# Values of net spin moment per atom and surface energy across films that contain oxygen

The table below lists the net spin moment per atom and surface energy of 11 films that contain oxygen, all calculated with r2SCAN in VASP.

```
crystal          crystal structure    film  net moment per atom (μB)  surface energy (J/m²)
Zn2CuAs2O8(001)                P-1   6.3 Å                       0.1                    0.4
VO2(110)                  P4_2/mnm   9.6 Å                       0.3                    0.6
TiRuO4(010)                   Cmmm  13.2 Å                       0.3                    0.7
InMoO4(010)                   Cmmm   6.8 Å                       0.2                    0.7
MgCuO3(0001)                   R-3   9.1 Å                       0.2                    0.8
NbVO4(110)                  I4_1md   9.4 Å                       0.3                    1.1
CrAg2O2(10-10)               P-3m1   5.0 Å                       0.5                    1.2
CrO2(100)                 P4_2/mnm  11.0 Å                       0.7                    1.3
TaFeO4(001)                 P2_1/c   7.6 Å                       0.8                    1.4
YCrO3(001)                    Pnma   5.2 Å                       0.6                    1.7
Ta2CoO6(001)              P4_2/mnm   4.5 Å                       0.3                    3.0
```

Crystals with a higher surface energy tend to have a larger net spin moment per atom as well, though this is a tendency and not a strict rule. For MgCuO3(0001) and VO2(110) the rule breaks down. The surface energy is 0.8 J/m² for MgCuO3(0001) and 0.6 J/m² for VO2(110), while the net spin moment per atom is 0.2 μB for MgCuO3(0001) and 0.3 μB for VO2(110), so the net spin moment per atom of MgCuO3(0001) is smaller.

Ta2CoO6(001) and CrO2(100) are another exception: Ta2CoO6(001) has the higher surface energy (3.0 J/m² against 1.3 J/m²), yet its net spin moment per atom is smaller (0.3 μB against 0.7 μB). Split the table in two: the 3 crystals that contain chromium average 0.6 μB in net spin moment per atom, and the rest average 0.3 μB.